# Table of formation energy and volume per atom for crystals of two elements

This table holds the formation energy and volume per atom of 11 crystals of two elements. The numbers come from HSE06 calculations run in the unnamed plane-wave code.

\begin{tabular}{lrr}
\hline
crystal & formation energy (eV/atom) & volume per atom (Å³) \\
\hline
HgS (rock salt) & -0.0170 & 20.890 \\
Nb3Mo (Fm-3m) & -0.0524 & 17.048 \\
Ta3Rh (Pm-3n) & -0.4442 & 16.881 \\
AuSi4 (Ccce) & 0.3623 & 16.066 \\
TaMo3 (Fm-3m) & -0.1202 & 15.941 \\
NbS (NiAs type) & -1.0777 & 15.248 \\
Mo3Ge (P6\_3/mmc) & 0.0212 & 15.075 \\
NbV3 (P4/mmm) & 0.0791 & 14.297 \\
Cr3Sn (P6\_3/mmc) & 0.9760 & 14.079 \\
Al2Ru (Pnma) & -0.7691 & 13.745 \\
Cu5Sn (R32) & -0.0178 & 13.613 \\
\hline
\end{tabular}

The volume per atom is largest for HgS (20.890 Å³) and smallest for Cu5Sn (13.613 Å³). Plot formation energy against volume per atom for these crystals. The points show no clear pattern. The volume per atom of NbS is 15.248 Å³. That of Mo3Ge is 15.075 Å³, almost the same. Still, their formation energy values differ clearly: -1.0777 eV/atom and 0.0212 eV/atom.